# Films with (001) faces: ionisation energy and mean nearest-neighbour distance

The following 14 films with (001) faces are listed with their ionisation energy and mean nearest-neighbour distance, as calculated with PBE in the program GPAW 26.7.0.

| crystal | crystal structure | film | ionisation energy (eV) | mean nearest-neighbour distance (Å) |
|---|---|---|---|---|
| Hg(001) | – | 8 Å, Hg at the surface | 5.243 | 3.52 |
| SrCaGe(001) | Pnma | 9.2 Å | 2.521 | 3.06 |
| PbSe(001) | rock salt | 18.6 Å | 4.532 | 2.93 |
| PbS(001) | rock salt | 12.0 Å | 4.490 | 2.74 |
| GeTe(001) | Pnma | 6.4 Å | 4.814 | 2.69 |
| SnS2(001) | Fd-3m | 10.6 Å | 6.000 | 2.55 |
| In2AsP(001) | P2_13 | 3.7 Å | 5.406 | 2.55 |
| Na3AsS4(001) | P-42_1c | 14.4 Å | 5.939 | 2.46 |
| ZrO2(001) | I4_1/amd | 13.5 Å | 5.922 | 2.08 |
| YNbO4(001) | P2/c | 5.3 Å | 7.256 | 1.92 |
| CuAgF4(001) | P2_1/c | 11.4 Å | 6.916 | 1.91 |
| ZrGeO4(001) | I4_1/a | 8.0 Å | 7.489 | 1.86 |
| GeO2(001) | rutile | 5.8 Å | 8.108 | 1.83 |
| HfSiO4(001) | P2_1/c | 5.0 Å | 6.094 | 1.78 |

Of the crystals in the table, GeO2(001) has the highest ionisation energy at 8.108 eV, and SrCaGe(001) has the lowest, at 2.521 eV. There is a tendency for the ionisation energy to be lower where the mean nearest-neighbour distance is larger. One counterexample is Hg(001), whose mean nearest-neighbour distance of 3.52 Å is larger than that of PbS(001) (2.74 Å), although its ionisation energy, 5.243 eV, is higher than the 4.490 eV of PbS(001). A mean ionisation energy of 6.974 eV is found for the 5 crystals that contain oxygen, against 5.096 eV for all other entries.